For 8 crystals with the cubic perovskite structure, the table gives the bulk modulus and band gap, as calculated with PBE0 in the unnamed plane-wave code.

```
crystal  bulk modulus (GPa)  band gap (eV)
KMgF3                    73          10.37
BaLiF3                   74           9.50
RbZnF3                   76           7.02
KCdF3                    61           5.85
BaZrO3                  166           5.47
CsPbF3                   42           4.60
BaSnO3                  161           3.38
CsHgBr3                  27           0.00
```

The highest bulk modulus belongs to BaZrO3, at 166 GPa. The lowest belongs to CsHgBr3, at 27 GPa. The bulk modulus does not follow the band gap in any clear way.